**Table of maximum atomic spin moment and gap between filled and empty levels for point defects in crystals that contain nitrogen**

This table gives the maximum atomic spin moment and gap between filled and empty levels of 7 point defects in crystals that contain nitrogen. The values come from AM05 calculations run in VASP. A prior relaxation with PBEsol provided the structures for these calculations.

```
crystal   crystal structure                                                                defect  max. spin moment of an atom (μB)  gap between filled and empty levels (eV)
Si2GeN4              P2_1/m                                      N interstitial, cell of 29 atoms                               0.5                                       0.8
Ge2N2O               Cmc2_1                                             P-doped, cell of 30 atoms                               0.4                                       0.7
Mg3NF3                Pm-3m                                           F vacancy, cell of 27 atoms                               0.0                                       0.3
NaScNCl                 R3m                                   Sc-on-Na antisite, cell of 52 atoms                               0.5                                       0.2
AlN                wurtzite  Al vacancy, +1% biaxial strain in the (0001) plane, cell of 35 atoms                               0.4                                       0.2
Si3N4                P6_3/m                                            Sb-doped, cell of 42 atoms                               0.2                                       0.1
Si3Ge3N8                 R3                                          Si vacancy, cell of 27 atoms                               0.5                                       0.0
```

The gap between filled and empty levels ranges from 0.0 eV for the Si vacancy in Si3Ge3N8 to 0.8 eV for the N interstitial in Si2GeN4. In this table, the maximum atomic spin moment does not follow the gap between filled and empty levels in any clear way. For the 3 crystals that contain germanium, the gap between filled and empty levels averages 0.5 eV. For all others it averages 0.2 eV.